## Computed density, band gap and volume per atom of crystals that contain phosphorus

For 8 crystals that contain phosphorus, we calculated the density, band gap and volume per atom with RPBE, using VASP 6.6.1. The results are collected in the table.

```
crystal           density (g/cm³)  band gap (eV)  volume per atom (Å³)
Al2BP3 (I-4m2)              2.435            1.0                 17.93
Al4As3P (Pmm2)              3.239            1.5                 23.30
Al4As3P (Pm)                3.239            1.7                 23.30
AlGaPN (P-6m2)              3.659            0.0                 16.07
Ga2PN (P-4m2)               4.675            0.0                 16.38
In2PN (P-4m2)               5.321            0.0                 21.43
LaFe2P2 (I4/mmm)            6.387            0.0                 16.25
NbP (Cmcm)                  6.594            0.0                 15.60
```

On the whole, the band gap rises with the volume per atom: where the volume per atom is larger, the band gap is mostly larger too. Not every pair fits. Take In2PN (volume per atom 21.43 Å³, band gap 0.0 eV) and Al2BP3 (volume per atom 17.93 Å³, band gap 1.0 eV): In2PN has the larger volume per atom, yet its band gap is smaller. Keep in mind that RPBE usually overestimates volumes a little, so the densities come out slightly low.